# Formation energy and mean nearest-neighbour distance across crystals that contain niobium

The table below lists the formation energy and mean nearest-neighbour distance of 21 crystals that contain niobium, all calculated with SevenNet-l3i5 in SevenNet.

| crystal | formation energy (eV/atom) | mean nearest-neighbour distance (Å) |
|---|---|---|
| NbPO4 (Cmmm) | -1.93 | 1.7791 |
| Cs3NbO8 (I-42m) | -1.35 | 1.9349 |
| TaNbSb2O10 (Pm) | -1.92 | 1.9520 |
| ZrNb3O8 (Cm) | -2.59 | 1.9869 |
| KLiTaNbO6 (R3) | -2.53 | 2.0143 |
| SrLi2TaNbO7 (Cmcm) | -2.71 | 2.0521 |
| Ta5NbN6 (P-62m) | -1.19 | 2.0976 |
| KNb2BiO6 (Amm2) | -2.06 | 2.1318 |
| Sr3Zr2Nb2O12 (R-3m) | -2.98 | 2.1665 |
| NbMo3N4 (Pm-3m) | -0.31 | 2.1874 |
| Ca2NbSnO6 (P4/mmm) | -2.35 | 2.1997 |
| Ba2LaNbO6 (C2/m) | -2.98 | 2.2116 |
| Sr3HfNb2O9 (P-3m1) | -2.93 | 2.2182 |
| HfTiTa4Nb2C8 (P-1) | -0.72 | 2.2188 |
| Nb7CrN8 (P-3m1) | -0.80 | 2.2241 |
| Sr2NbSnO6 (P4/mmm) | -2.44 | 2.2249 |
| ZrNbPb2O6 (Fm-3m) | -2.15 | 2.2277 |
| Sr3Zr2NbO9 (P-3m1) | -3.02 | 2.2358 |
| ZrNbCN (R3m) | -1.06 | 2.2605 |
| NbP (I4_1md) | -1.01 | 2.5449 |
| TaNbAsP (Pc) | -0.79 | 2.5623 |

Of all the entries, NbPO4 has the smallest mean nearest-neighbour distance (1.7791 Å), while TaNbAsP has the largest (2.5623 Å). For these crystals, knowing the mean nearest-neighbour distance doesn't tell you much about the formation energy. Ba2LaNbO6 and Nb7CrN8 have nearly the same mean nearest-neighbour distance (2.2116 Å and 2.2241 Å), but their formation energy differs clearly: -2.98 eV/atom against -0.80 eV/atom.